Results for crystals that contain lead: formation energy, band gap and effective hole mass

This entry gives the calculated formation energy, band gap and effective hole mass for 6 crystals that contain lead, obtained with PBEsol in GPAW 26.7.0. The mean atomic mass does not come from the calculations. It follows from the formula.

```
crystal     structure  formation energy (eV/atom)  band gap (eV)  hole mass (mₑ)  mean atomic mass (u)
Ge5PbC6          P3m1                      0.6323           0.91           0.460                 53.53
Rb2SnPbCl6       P4/m                     -1.4945           1.43           0.202                 70.95
HfTiPb2O6       Fm-3m                     -2.4345           2.37           0.436                 73.68
ZnPb2Se3         P3m1                     -0.3867           0.55           0.529                119.45
Pb3SeS2          P31m                     -0.4176           1.08           0.230                127.45
TlPbI2Br       P2_1/m                     -0.7655           1.60           0.338                149.06
```

The table places HfTiPb2O6 at the top in band gap with 2.37 eV and ZnPb2Se3 at the bottom with 0.55 eV. The table shows a tendency for the band gap to be smaller when the formation energy is higher. Against the trend, the band gap of Ge5PbC6 is larger than that of ZnPb2Se3, 0.91 eV against 0.55 eV, although its formation energy is higher, 0.6323 eV/atom against -0.3867 eV/atom. Band gaps calculated with PBEsol are usually smaller than measured ones. These calculations say nothing about whether every crystal listed here can be made, and some are known only on paper.